Calculated lattice parameter a and formation energy of crystals of space group Pm-3n that contain aluminium

We calculated the lattice parameter a and formation energy of 8 crystals of space group Pm-3n that contain aluminium with PBEsol, running VASP 6.6.1, and the values are set out in the table below. The column with the mean atomic mass did not come from the calculations but from the formulas.

| crystal | a (Å) | formation energy (eV/atom) | mean atomic mass (u) |
|---|---|---|---|
| Al3Sn | 5.39 | 0.20 | 50 |
| Nb3Al | 5.14 | −0.19 | 76 |
| AlW3 | 4.96 | −0.07 | 145 |
| Al3Pt | 4.94 | −0.53 | 69 |
| AlMo3 | 4.92 | −0.24 | 79 |
| AlRu3 | 4.79 | 0.08 | 83 |
| V3Al | 4.75 | −0.13 | 45 |
| AlCu3 | 4.60 | −0.15 | 54 |

The lattice parameter a and the formation energy did not show any clear connection here. For AlW3 and Al3Pt, the lattice parameter a was almost the same (4.96 Å and 4.94 Å), while the formation energy was not (−0.07 eV/atom and −0.53 eV/atom). The formation energy ranged from −0.53 eV/atom for Al3Pt to 0.20 eV/atom for Al3Sn.